Let's look at 10 crystals of four elements. We use SevenNet with SevenNet-l3i5 to calculate their formation energy, mean nearest-neighbour distance and density, and the table sums them up. One column is not a calculated result: the mean atomic mass, which we read off the formula.

| crystal | formation energy (eV/atom) | mean nearest-neighbour distance (Å) | mean atomic mass (u) | density (g/cm³) |
|---|---|---|---|---|
| Si2SnCO8 (P3m1) | -1.836 | 1.54 | 26 | 2.5 |
| RbRu2SbO6 (P4/mmm) | -0.908 | 2.13 | 51 | 6.7 |
| LaNbPb2O6 (Fm-3m) | -2.072 | 2.26 | 74 | 7.5 |
| YScIn2N4 (P-1) | -0.769 | 2.30 | 52 | 6.6 |
| Zn4TeSeS2 (P-4m2) | -0.668 | 2.44 | 67 | 4.7 |
| AlGaIn2P4 (R3m) | -0.348 | 2.44 | 56 | 4.0 |
| Ga2CuAgSe4 (I-4) | -0.458 | 2.48 | 78 | 5.4 |
| Al4GaSb3P2 (R3m) | -0.287 | 2.52 | 60 | 3.9 |
| HfZn2AuPd4 (R-3m) | -0.559 | 2.70 | 116 | 12.0 |
| Sr4Li4AlSn3 (P3m1) | -0.432 | 3.11 | 63 | 3.7 |

Formation energy and mean nearest-neighbour distance tend to move together here: a higher formation energy usually comes with a larger mean nearest-neighbour distance. AlGaIn2P4 breaks this: its formation energy is -0.348 eV/atom against -0.559 eV/atom for HfZn2AuPd4, so it has the higher formation energy, yet its mean nearest-neighbour distance of 2.44 Å is smaller than the 2.70 Å of HfZn2AuPd4.

The same thing happens with Al4GaSb3P2 and Sr4Li4AlSn3. Going from Sr4Li4AlSn3 to Al4GaSb3P2, the formation energy rises from -0.432 eV/atom to -0.287 eV/atom, and still the mean nearest-neighbour distance of Al4GaSb3P2, at 2.52 Å, is smaller than the 3.11 Å of Sr4Li4AlSn3. Sr4Li4AlSn3 has the largest mean nearest-neighbour distance in the table, 3.11 Å, and Si2SnCO8 has the smallest, 1.54 Å.